**Point defects in crystals that contain carbon: distance to the site's neighbours and change in volume per atom**

Listed here are 12 point defects in crystals that contain carbon together with their distance to the site's neighbours and change in volume per atom. The values come from MACE-MPA-0 calculations run in MACE.

| crystal | crystal structure | defect | mean distance to neighbours (Å) | change in volume (%) |
|---|---|---|---|---|
| Nb2GaC | P6_3/mmc | Ge-doped, cell of 32 atoms | 2.9959 | −0.417 |
| Si3Ge4C | P3m1 | Sn-doped, cell of 32 atoms | 2.5380 | 1.829 |
| Ge5C3 | P-43m | 8.33% N | 2.0901 | 0.461 |
| GeC | wurtzite | Co-doped, cell of 48 atoms | 1.9602 | −1.184 |
| Si7SnC8 | R3m | 3.12% B | 1.9348 | 0.546 |
| SiC2 | P3m1 | 6.25% Ga | 1.8905 | 5.435 |
| Ta3AlC2 | P6_3/mmc | W-doped, cell of 48 atoms | 2.2058 | −0.234 |
| Zr4Hf3C2N5 | I4mm | 20% O | 2.3383 | 0.187 |
| Ti5C2N3 | C2/m | O-doped, cell of 30 atoms | 2.1982 | −0.245 |
| TiNb3Mo2C3 | P3m1 | 8.33% N | 2.1678 | −0.165 |
| SiC | zinc blende | P-doped, cell of 54 atoms | 2.1611 | 2.060 |
| Ti2GaC | P6_3/mmc | 25% Pb | 3.0863 | 3.895 |

Across these entries, the change in volume per atom and the distance to the site's neighbours vary without an evident pattern between them.